What this table holds is the substitution energy and gap between filled and empty levels of 9 indium-doped crystals that contain phosphorus. None of it is measured: every value comes from PBEsol calculations run in Quantum ESPRESSO 7.5.

| crystal | crystal structure | defect | substitution energy (eV) | gap between filled and empty levels (eV) |
|---|---|---|---|---|
| AlGeP | P3m1 | In-doped, cell of 24 atoms | 1.12 | 0.00 |
| AlP | zinc blende | In-doped, cell of 32 atoms | 0.81 | 1.46 |
| CdGeP2 | I-42d | In-doped, cell of 32 atoms | 0.62 | 0.00 |
| GaP | wurtzite | In-doped, cell of 36 atoms | 0.58 | 1.25 |
| AlGaAsP | P3m1 | In-doped, cell of 32 atoms | 0.55 | 0.99 |
| MgCdSn2P4 | I-4 | In-doped, cell of 32 atoms | 0.54 | 0.00 |
| Ga2AsP | P3m1 | In-doped, cell of 36 atoms | 0.50 | 0.54 |
| NaCdP | P6_3mc | In-doped, cell of 24 atoms | 0.32 | 0.00 |
| Ga6As5P | P3m1 | In-doped, cell of 36 atoms | 0.24 | 0.55 |

In-doped AlGeP comes out with the highest substitution energy in the table, 1.12 eV, while In-doped Ga6As5P has the lowest, 0.24 eV. Knowing the gap between filled and empty levels of a crystal here doesn't tell you much about its substitution energy, since the two aren't related in any obvious way. Averaged over the 3 crystals that contain aluminium, the substitution energy is 0.83 eV. For the remaining ones it is 0.47 eV.

All the defects are neutral, with energies taken for atoms exchanged with the pure elements.